For 10 crystals of space group P-3m1 that contain oxygen, the table gives the volume per atom and band gap. These are calculated values, obtained with PW91 in SIESTA 5.4.2. The mean atomic mass is not a result of the calculations. It follows directly from the formula of each crystal.

```
crystal     volume per atom (Å³)  band gap (eV)  mean atomic mass (u)
Lu2O3                     13.043           3.69                  79.6
Y2O3                      13.778           4.11                  45.2
Ba3Hf2TiO9                14.179           2.56                  64.1
Ba3Hf2SnO9                14.808           3.87                  68.8
Ba3ZrHf2O9                14.924           3.33                  66.9
La2O3                     16.694           3.84                  65.2
Cs2SiSnO4                 17.206           0.00                  59.6
P2O3                      17.444           0.00                  22.0
Cs2SiPbO4                 17.788           0.00                  70.6
Cs2SrSiO4                 17.985           0.00                  55.7
```

The 3 crystals that contain silicon have a mean band gap of 0.00 eV, the others one of 3.06 eV. On the whole, the band gap is smaller where the volume per atom is larger, although this is a tendency and not a strict rule. La2O3 and Ba3Hf2TiO9 go against the tendency. Although the volume per atom of La2O3 is larger (16.694 Å³ versus 14.179 Å³), its band gap is larger than that of Ba3Hf2TiO9 (3.84 eV versus 2.56 eV). Likewise, Ba3Hf2SnO9 has a larger volume per atom than Lu2O3 (14.808 Å³ and 13.043 Å³), while its band gap is larger: 3.87 eV for Ba3Hf2SnO9 and 3.69 eV for Lu2O3.